**Computed minimum direct gap, effective hole mass and effective electron mass of crystals of space group Fd-3m**

The table gives minimum direct gap, effective hole mass and effective electron mass of 6 crystals of space group Fd-3m. These are calculated values, obtained with PBE in SIESTA.

| crystal | minimum direct gap (eV) | hole mass (mₑ) | electron mass (mₑ) |
|---|---|---|---|
| Lu2Ge2O7 | 2.90 | 1.8 | 0.3 |
| Y2Ge2O7 | 2.84 | 1.6 | 0.3 |
| Hf3N4 | 1.07 | 0.6 | 0.3 |
| In2Ge2O7 | 0.85 | 1.7 | 0.1 |
| Zr3N4 | 0.74 | 0.6 | 0.2 |
| Ga2Ge2O7 | 0.66 | 1.5 | 0.1 |

Lu2Ge2O7 has the largest minimum direct gap in the table, at 2.90 eV. Ga2Ge2O7 has the smallest, at 0.66 eV. Sorting by minimum direct gap roughly sorts by effective electron mass too. A larger minimum direct gap mostly means a larger effective electron mass. Compare In2Ge2O7 and Zr3N4. Minimum direct gap: 0.85 eV and 0.74 eV. Effective electron mass: 0.1 mₑ and 0.2 mₑ. So In2Ge2O7 has the larger minimum direct gap but the smaller effective electron mass.